None of the numbers in this table were measured. They are the mean nearest-neighbour distance and minimum direct gap of 16 crystals of three elements, computed with revPBE in VASP.

| crystal | structure | mean nearest-neighbour distance (Å) | minimum direct gap (eV) |
|---|---|---|---|
| Sc2AlN3 | I4/mmm | 2.109 | 0.48 |
| CdPb3S4 | Pmmm | 2.907 | 0.51 |
| Al2SbAs | P-4m2 | 2.574 | 0.72 |
| InBN2 | P3m1 | 1.722 | 0.74 |
| YScN2 | C2/m | 2.314 | 0.75 |
| MgCd3Se4 | Amm2 | 2.668 | 0.94 |
| ScInN2 | C2/m | 2.293 | 1.40 |
| AgNbO3 | cubic perovskite | 2.172 | 1.61 |
| ScAlN2 | C2/m | 2.115 | 1.72 |
| GaAl3N4 | Pm-3m | 2.072 | 1.82 |
| ScNbO4 | P-4m2 | 2.032 | 1.96 |
| Mg4TeS3 | Cm | 2.526 | 1.97 |
| NbAlO4 | P-4m2 | 1.928 | 2.03 |
| Ag2BrCl | P4/nmm | 2.798 | 2.15 |
| AlB2N3 | I-4m2 | 1.661 | 3.60 |
| Li4BrCl3 | Cmmm | 2.648 | 5.38 |

The largest mean nearest-neighbour distance belongs to CdPb3S4 (2.907 Å), while AlB2N3 has the smallest (1.661 Å). Knowing the minimum direct gap of a crystal here tells us little about its mean nearest-neighbour distance.